All values in the table are calculated. They cover the distance to the site's neighbours, substitution energy and change in volume per atom of 9 point defects in crystals that contain magnesium and come from r2SCAN runs in VASP.

```
crystal,crystal structure,defect,mean distance to neighbours (Å),substitution energy (eV),change in volume (%)
Mg2TiGeO6,R3,"Si-doped, cell of 40 atoms",1.821,-2.9,-1.2
Mg2InSbN4,Pmn2_1,"As-doped, cell of 32 atoms",1.826,-0.5,-2.1
K2BaMgP2O8,P-3m1,"Sn-doped, cell of 42 atoms",1.937,7.7,4.5
Mg3CuO4,Pm-3m,"Fe-doped, cell of 32 atoms",2.084,3.3,1.0
Mg5ZnO6,C2/m,"P-doped, cell of 24 atoms",2.329,8.5,8.6
MgHfB4,Pmmm,"Cd-doped, cell of 24 atoms",2.568,2.5,1.6
MgCuSn,half-Heusler,"Al-doped, cell of 24 atoms",2.588,0.3,-0.9
Mg2SeS,P-4m2,"As-doped, cell of 32 atoms",2.591,3.3,0.4
Li4Mg3Cd,R-3m,"In-doped, cell of 32 atoms",2.884,-1.0,-1.1
```

Knowing the distance to the site's neighbours of a crystal here says little about its change in volume per atom. Averaged over the 4 crystals that contain oxygen, the distance to the site's neighbours is 2.043 Å. For the others it is 2.491 Å. Defect energies refer to neutral defects, with atoms exchanged with the pure elements.